Table of effective hole mass and band gap, crystals that contain oxygen

The table lists effective hole mass and band gap for 14 crystals that contain oxygen. All values were calculated with optB88-vdW in SIESTA 5.4.2. The structures used here come from a relaxation with PBE. That step came first.

| crystal | hole mass (mₑ) | band gap (eV) |
|---|---|---|
| HfSiO4 (I4_1/amd) | 2.3 | 5.148 |
| LuYO3 (P-3m1) | 1.1 | 4.077 |
| LaLuSc2Al4O12 (C2/m) | 1.5 | 3.660 |
| Sc2AsPO8 (I-4m2) | 3.1 | 3.658 |
| LuScO3 (P-3m1) | 0.9 | 3.538 |
| Ca2WMoO8 (C2) | 3.4 | 3.133 |
| NaLiTaNbO6 (R3) | 2.5 | 3.130 |
| WMoPb2O8 (I-4) | 1.6 | 2.933 |
| Zr2HfSiO8 (Cmmm) | 2.2 | 2.410 |
| BaSrTi2O6 (R3m) | 1.4 | 2.364 |
| Ga2O3 (R-3c) | 1.4 | 2.241 |
| SiGe3O8 (P2/m) | 1.4 | 1.604 |
| Zr2TiSiO8 (Cmmm) | 2.0 | 1.568 |
| SiGeSn2O8 (P2/m) | 1.5 | 0.930 |

The effective hole mass is largest for Ca2WMoO8 (3.4 mₑ) and smallest for LuScO3 (0.9 mₑ). In this table, the band gap does not follow the effective hole mass in any clear way. Of the crystals in the table, 3 contain lutetium. Mean effective hole mass of this group: 1.2 mₑ. Mean effective hole mass of the others: 2.1 mₑ.